## Results for crystals that contain oxygen: effective electron mass, mean nearest-neighbour distance and effective hole mass

For 13 crystals that contain oxygen I computed the effective electron mass, mean nearest-neighbour distance and effective hole mass with LAK in VASP. The table gives the results.

```
crystal        structure  electron mass (mₑ)  mean nearest-neighbour distance (Å)  hole mass (mₑ)
KHf2BiO6           I-42m               0.473                                2.190             1.6
YScO3               P3m1               1.011                                2.184             1.0
ScBiO3               R3m               0.349                                2.155             2.6
KYSn2O6             Amm2               0.257                                2.139             1.6
TaSn2BiO6            R-3               1.062                                2.113             0.6
HfGeO4              R-3m               0.404                                2.113             1.0
TiO2            fluorite               0.922                                2.095             0.6
Hf2TiSnPb4O12       I4mm               0.339                                2.091             0.7
LaAlO3              R-3c               0.713                                2.042             1.7
LuTaO4              P2/c               2.227                                1.977             2.3
SiGeSn2O8           Imm2               0.271                                1.862             1.4
HfSiGeSnO8          Imm2               0.330                                1.861             1.7
Li4ZrTiSi2O10       P4mm               2.479                                1.774             1.6
```

The largest mean nearest-neighbour distance I found is that of KHf2BiO6 (2.190 Å). The smallest mean nearest-neighbour distance is that of Li4ZrTiSi2O10 (1.774 Å). Across these crystals, the effective hole mass shows no clear dependence on the mean nearest-neighbour distance. Some of these crystals exist only on paper, and calculations like these do not tell whether all of them can be made.